# Computed density, volume per atom and isotopically pure lattice thermal conductivity at 300 K for a set of crystals that contain chlorine

This table gives calculated density, volume per atom and isotopically pure lattice thermal conductivity at 300 K for 8 crystals that contain chlorine. The method is PET-MAD-S 1.6+D3(BJ), and the program is UPET. The column of mean atomic masses is derived from the formulas rather than computed.

```
crystal   structure  mean atomic mass (u)  density (g/cm³)  volume per atom (Å³)  lattice thermal conductivity at 300 K, single isotopes (W/(m K))
Ca3PCl3       Pm-3m                 36.79              2.4                 25.77                                                              4.63
K2PdCl4      P4/mmm                 46.63              2.8                 28.05                                                              1.01
SrCl2      fluorite                 52.84              3.1                 27.99                                                              3.05
Rb2PdCl4     P4/mmm                 59.88              3.2                 31.27                                                              0.94
Cs2PdCl4     P4/mmm                 73.43              3.4                 36.10                                                              0.78
CdCl2          R-3m                 61.10              4.1                 24.68                                                              2.66
BiSeCl       P6_3mc                107.80              6.1                 29.51                                                              2.77
BiTeCl       P6_3mc                124.01              6.3                 32.81                                                              2.39
```

The isotopically pure lattice thermal conductivity at 300 K ranges from 0.78 W/(m K) for Cs2PdCl4 to 4.63 W/(m K) for Ca3PCl3. As a rule, though not without exceptions, a higher isotopically pure lattice thermal conductivity at 300 K goes with a smaller volume per atom in this table. The tendency does not hold for SrCl2 and CdCl2. The isotopically pure lattice thermal conductivity at 300 K of SrCl2 is higher (3.05 W/(m K) against 2.66 W/(m K)), but its volume per atom is larger (27.99 Å³ against 24.68 Å³). In the series K2PdCl4 1.01 W/(m K), Rb2PdCl4 0.94 W/(m K), Cs2PdCl4 0.78 W/(m K), only one element changes, moving down its group, and each step lowers the isotopically pure lattice thermal conductivity at 300 K. The 3 crystals that contain palladium have a mean isotopically pure lattice thermal conductivity at 300 K of 0.91 W/(m K), the others one of 3.10 W/(m K).